# Table of shear modulus, Poisson's ratio and longitudinal speed of sound: crystals of space group Cmm2

Below are calculated values of the shear modulus, Poisson's ratio and longitudinal speed of sound for 12 crystals of space group Cmm2. The method throughout was PBEsol, run in VASP 6.6.1.

| crystal | shear modulus (GPa) | Poisson's ratio | longitudinal speed of sound (km/s) |
|---|---|---|---|
| TaAg3Te2Se2 | 12 | 0.29 | 2.51 |
| ZnIn2Se2S2 | 22 | 0.28 | 3.77 |
| Mg3HgSe2S2 | 16 | 0.36 | 4.24 |
| BeCd3Se2S2 | 22 | 0.34 | 4.28 |
| TiTaW2 | 75 | 0.35 | 4.62 |
| Si5Sn2Pb | 34 | 0.27 | 4.76 |
| MgZn3Se2S2 | 26 | 0.33 | 4.88 |
| TaW2Mo | 128 | 0.30 | 5.22 |
| Si5Sn2C | 44 | 0.29 | 6.02 |
| HfGe2SnO8 | 110 | 0.28 | 7.05 |
| HfSiSn2O8 | 111 | 0.29 | 7.19 |
| Hf2SiGeO8 | 126 | 0.27 | 7.20 |

For longitudinal speed of sound, the extremes are Hf2SiGeO8 at 7.20 km/s and TaAg3Te2Se2 at 2.51 km/s, the former being the highest and the latter the lowest in the set. On the whole, crystals with a higher shear modulus also have a higher longitudinal speed of sound. The tendency is not without exceptions.

It does not hold for TiTaW2 against MgZn3Se2S2: shear modulus 75 GPa against 26 GPa, but longitudinal speed of sound 4.62 km/s against 4.88 km/s, so the longitudinal speed of sound of TiTaW2 is lower. A further case: TaW2Mo has a higher shear modulus than HfGe2SnO8 (128 GPa as opposed to 110 GPa), and yet the longitudinal speed of sound of TaW2Mo, 5.22 km/s, is lower than that of HfGe2SnO8, 7.05 km/s. Of the crystals listed, 3 contain hafnium. Their mean longitudinal speed of sound is 7.15 km/s, whilst the others come to 4.48 km/s.